**Summary of surface energy and mean nearest-neighbour distance across films with (11-20) faces that contain copper**

You'll find 16 films with (11-20) faces that contain copper listed below together with their surface energy and mean nearest-neighbour distance, each calculated with PET-MAD-S 1.6 using UPET.

```
crystal,crystal structure,film,surface energy (J/m²),mean nearest-neighbour distance (Å)
LaCuSO(11-20),P-6m2,4.0 Å,0.42,2.15
CuSi2P3(11-20),P3m1,3.7 Å,0.53,2.17
ZnCuS2(11-20),P3m1,3.8 Å,0.46,2.19
GaCuSeS(11-20),P3m1,5.8 Å,0.28,2.30
CuAgCl2(11-20),P3m1,5.9 Å,0.04,2.32
GaCuAsBr(11-20),R3m,6.1 Å,0.45,2.37
CaCuP(11-20),P6_3/mmc,4.0 Å,1.18,2.40
Al4CuRu(11-20),R-3m,4.1 Å,1.45,2.43
ZnCu6(11-20),R-3m,3.8 Å,1.78,2.44
Li2AlCuAs2(11-20),R3m,8.3 Å,0.59,2.46
AlCu(11-20),WC type,8.3 Å,1.33,2.48
AlCuAg(11-20),P3m1,4.2 Å,1.31,2.53
Al3CuAg(11-20),P3m1,4.2 Å,0.98,2.56
CuPt(11-20),R-3m,9.6 Å,2.18,2.58
TaCu(11-20),R-3m,9.7 Å,1.98,2.63
CuAu6(11-20),R-3m,7.3 Å,1.16,2.72
```

The mean nearest-neighbour distance ranges from 2.15 Å for LaCuSO(11-20) up to 2.72 Å for CuAu6(11-20). On the whole, crystals with a larger mean nearest-neighbour distance also have a higher surface energy, though not without exceptions. Take Al3CuAg(11-20) and Al4CuRu(11-20), which do not fit: the mean nearest-neighbour distance of Al3CuAg(11-20) is larger (2.56 Å, against 2.43 Å for Al4CuRu(11-20)), whilst its surface energy is lower (0.98 J/m², against 1.45 J/m²). Compare ZnCu6(11-20) and Li2AlCuAs2(11-20): nearly equal in mean nearest-neighbour distance (2.44 Å, 2.46 Å), yet clearly apart in surface energy (1.78 J/m², 0.59 J/m²).